**Computed values: volume per atom and density of crystals that contain arsenic**

Below you will find 9 crystals that contain arsenic. Their volume per atom and density were calculated with vdW-DF-cx, and SIESTA was the program used. Only the mean atomic mass is not calculated here. It is simply derived from the formula of each crystal.

| crystal | mean atomic mass (u) | volume per atom (Å³) | density (g/cm³) |
|---|---|---|---|
| Ga2In3Sb4As (R3m) | 104.6 | 32.0 | 5.4 |
| Ba3AsN (Pm-3m) | 100.2 | 30.8 | 5.4 |
| BiAsS2 (P3m1) | 87.0 | 24.0 | 6.0 |
| NbAs (WC type) | 83.9 | 17.5 | 8.0 |
| Ga2In2As3P (P3m1) | 78.1 | 25.6 | 5.1 |
| Mg4CdHgAs4 (Pm) | 71.0 | 22.0 | 5.4 |
| BAs (Fmm2) | 42.9 | 18.8 | 3.8 |
| Be2Si2As3P (Pm) | 41.2 | 18.6 | 3.7 |
| B4AsPN2 (P-42m) | 22.1 | 9.2 | 4.0 |

As a general pattern, the volume per atom tends to be larger where the mean atomic mass is higher. Some crystals may not follow it. Not every pair follows it. Compare NbAs and Mg4CdHgAs4: the mean atomic mass of NbAs is 83.9 u, that of Mg4CdHgAs4 is 71.0 u, but for the volume per atom we find 17.5 Å³ for NbAs and 22.0 Å³ for Mg4CdHgAs4, so the volume per atom of NbAs is smaller. On average, the volume per atom is 17.8 Å³ for the 3 crystals that contain phosphorus and 24.2 Å³ for the remaining ones.